Defect formation energy, outward shift of the neighbours and gap between filled and empty levels in a set of silicon vacancies in crystals that contain oxygen

For this report, the defect formation energy, outward shift of the neighbours and gap between filled and empty levels of 11 silicon vacancies in crystals that contain oxygen were calculated with r2SCAN using VASP, and the results are collected in the following table.

| crystal | crystal structure | defect | defect formation energy (eV) | mean outward shift of neighbours (Å) | gap between filled and empty levels (eV) |
|---|---|---|---|---|---|
| Zn2Si2GeO8 | C2/m | Si vacancy, cell of 25 atoms | 12.724 | 0.23 | 0.0 |
| SnSiO4 | Cmmm | Si vacancy, cell of 23 atoms | 14.211 | 0.21 | 0.0 |
| MgSiO3 | R3c | Si vacancy, cell of 39 atoms | 13.859 | 0.21 | 0.0 |
| TiSiO4 | F-43m | Si vacancy, cell of 23 atoms | 17.657 | -0.06 | 0.0 |
| ZnSiO3 | R32 | Si vacancy, cell of 39 atoms | 11.919 | 0.26 | 0.0 |
| MgZnSiO4 | Cm | Si vacancy (site 2 of 2), cell of 27 atoms | 12.402 | 0.32 | 0.0 |
| Si2GeSnO8 | Pm | Si vacancy (site 2 of 2), cell of 47 atoms | 14.303 | 0.20 | 0.3 |
| Zr3SiO8 | P-43m | Si vacancy, cell of 47 atoms | 14.586 | 0.29 | 0.4 |
| YTaSi2O8 | I-4 | Si vacancy (site 1 of 2), cell of 23 atoms | 13.948 | 0.22 | 0.9 |
| Al2SiO5 | Pnma | Si vacancy, cell of 31 atoms | 15.274 | 0.14 | 1.1 |
| HfTiSi2O8 | P3 | Si vacancy (site 2 of 2), cell of 35 atoms | 14.372 | -0.44 | 2.8 |

In most cases, the crystals with a higher defect formation energy are the ones whose outward shift of the neighbours is smaller, so the two properties tend to change in opposite directions. An example that breaks the trend is the Si vacancy in Zr3SiO8, whose defect formation energy of 14.586 eV is higher than the 13.859 eV of the Si vacancy in MgSiO3, but whose outward shift of the neighbours of 0.29 Å is larger than the 0.21 Å of the Si vacancy in MgSiO3.

The outward shift of the neighbours ranges from -0.44 Å for the Si vacancy in HfTiSi2O8, which has the smallest outward shift of the neighbours, up to 0.32 Å for the Si vacancy in MgZnSiO4, which has the largest outward shift of the neighbours. The Si vacancy in SnSiO4 and the Si vacancy in HfTiSi2O8 have nearly the same defect formation energy (14.211 eV and 14.372 eV), but their outward shift of the neighbours differs clearly, being 0.21 Å for the Si vacancy in SnSiO4 and -0.44 Å for the Si vacancy in HfTiSi2O8.